The band gaps on the k-point mesh in this table were calculated for 10 crystals of space group Imma with r2SCAN. The calculations were run in VASP 6.6.1. The calculations start from structures that had been relaxed beforehand with PBE+U. A gap below 0.1 eV counts as zero. Unlike the other columns, the mean atomic mass comes from the formula alone and not from the calculations.

| crystal | gap on the k-point mesh (eV) | mean atomic mass (u) |
|---|---|---|
| Li2FeCoF7 | 0.24 | 24 |
| CaLiFe2F7 | 1.02 | 27 |
| Dy2MnSbO7 | 0.00 | 56 |
| NaLiFeF4 | 1.00 | 23 |
| V2Cu2PtO7 | 0.24 | 45 |
| RbCoRhF6 | 0.71 | 40 |
| LiVPdO4 | 1.11 | 33 |
| CsVTlF6 | 0.00 | 56 |
| Mn2SnO4 | 0.00 | 42 |
| NiCu2F4 | 0.00 | 37 |

As a rule, though with some exceptions, the crystals with the higher mean atomic masses have the smaller band gaps on the k-point mesh. Not every pair follows the pattern. For V2Cu2PtO7 and NiCu2F4, the mean atomic masses are 45 u and 37 u, so V2Cu2PtO7 has the higher mean atomic mass, yet the band gaps on the k-point mesh are 0.24 eV and 0.00 eV, and the band gap on the k-point mesh of V2Cu2PtO7 is the larger one. LiVPdO4 and Li2FeCoF7 form a further exception. The mean atomic mass of LiVPdO4 is higher (33 u versus 24 u), while its band gap on the k-point mesh (1.11 eV) is larger than that of Li2FeCoF7 (0.24 eV). Among the 4 crystals that contain lithium, the band gap on the k-point mesh averages 0.84 eV, while the others average 0.16 eV.